### Table of density, volume per atom and minimum direct gap for crystals of space group C2/m

Density, volume per atom and minimum direct gap were calculated for 6 crystals of space group C2/m with PBE+D3 in SIESTA and are collected below.

```
crystal	density (g/cm³)	volume per atom (Å³)	minimum direct gap (eV)
Na2CO3	2.535	11.570	4.14
ZnSnO3	6.058	12.723	0.55
LuInO3	7.986	14.048	2.27
AlCl3	2.407	22.997	5.08
CaCdCl4	3.100	26.274	3.74
InSe	5.931	27.126	1.12
```

Range of volume per atom: from 11.570 Å³ for Na2CO3 to 27.126 Å³ for InSe. Volume per atom and minimum direct gap show no consistent trend here. Averaged over the 3 crystals that contain oxygen, the volume per atom is 12.780 Å³. Over the rest it is 25.466 Å³.